Each row gives the calculated longitudinal speed of sound, volume per atom, minimum optical phonon frequency and bulk modulus for one of 6 crystals of space group Fddd. The calculations used PET-OMAD-S, run in UPET.

\begin{tabular}{lrrrr}
\hline
crystal & longitudinal speed of sound (km/s) & volume per atom (Å³) & min. optical phonon at Γ (cm⁻¹) & bulk modulus (GPa) \\
\hline
Al2Ru & 6.842 & 13.69 & 124.2 & 165.32 \\
NaC8 & 10.908 & 10.67 & 58.6 & 124.79 \\
In2Ru & 4.343 & 17.98 & 41.1 & 130.12 \\
Ga2Ru & 5.369 & 13.85 & 73.1 & 165.30 \\
TiSi2 & 8.099 & 13.79 & 162.4 & 138.23 \\
Na2Pd3Se4 & 2.572 & 22.06 & 23.5 & 26.65 \\
\hline
\end{tabular}

Where the minimum optical phonon frequency is higher, the bulk modulus is mostly higher too. An exception is NaC8. With a higher minimum optical phonon frequency than In2Ru (58.6 cm⁻¹ and 41.1 cm⁻¹), it has the lower bulk modulus (124.79 GPa and 130.12 GPa). In the series Al2Ru 124.2 cm⁻¹, Ga2Ru 73.1 cm⁻¹, In2Ru 41.1 cm⁻¹, only one element changes, moving down its group, and the minimum optical phonon frequency decreases each time. The minimum optical phonon frequency ranges from 23.5 cm⁻¹ for Na2Pd3Se4 to 162.4 cm⁻¹ for TiSi2.